We calculated volume per atom, Fermi velocity and density for 20 crystals of three elements. All values come from PW91 calculations carried out in VASP 6.6.1.

| crystal | volume per atom (Å³) | mean Fermi velocity (×10⁵ m/s) | density (g/cm³) |
|---|---|---|---|
| VCo2Sn (Heusler) | 13.650 | 1.5 | 8.74 |
| VCo2Si (Heusler) | 11.403 | 1.8 | 7.17 |
| VWN2 (P3m1) | 11.451 | 2.0 | 9.53 |
| Ni2AgRh (P3m1) | 13.629 | 2.0 | 10.00 |
| VMn2Si (Heusler) | 11.367 | 2.4 | 6.90 |
| NbAlCo2 (P4/mmm) | 13.222 | 2.5 | 7.46 |
| VOs2Si (Heusler) | 13.452 | 2.7 | 14.18 |
| Nb2CuRu (P4/mmm) | 15.848 | 3.2 | 9.18 |
| WMoSi (R3m) | 15.240 | 3.5 | 11.18 |
| Co2AgRh (P3m1) | 13.569 | 3.7 | 10.05 |
| FeNiPt (P3m1) | 13.199 | 3.8 | 12.98 |
| Be2PtRu (P4/mmm) | 11.169 | 4.8 | 11.68 |
| NiCu2Hg (P4/mmm) | 13.998 | 5.1 | 11.46 |
| WMoC (R3m) | 12.540 | 5.6 | 12.88 |
| ZrWN2 (R-3m) | 11.132 | 6.0 | 11.30 |
| NiCuHg2 (P4/mmm) | 16.383 | 6.5 | 13.26 |
| ZrAlCu2 (Heusler) | 15.293 | 7.0 | 6.66 |
| LiGa2Rh (Heusler) | 14.096 | 7.7 | 7.34 |
| InNiSi (I4mm) | 16.599 | 7.8 | 6.72 |
| AlCu2Pt (Heusler) | 13.555 | 10.1 | 10.69 |

Sorting the crystals by volume per atom does not bring any clear order into their densities. To obtain the density in g/cm³, the mean atomic mass in u is divided by the volume per atom in Å³, and the result is multiplied by 1.6605. VOs2Si and Co2AgRh have nearly the same volume per atom (13.452 Å³ and 13.569 Å³), yet their densities differ clearly: 14.18 g/cm³ and 10.05 g/cm³.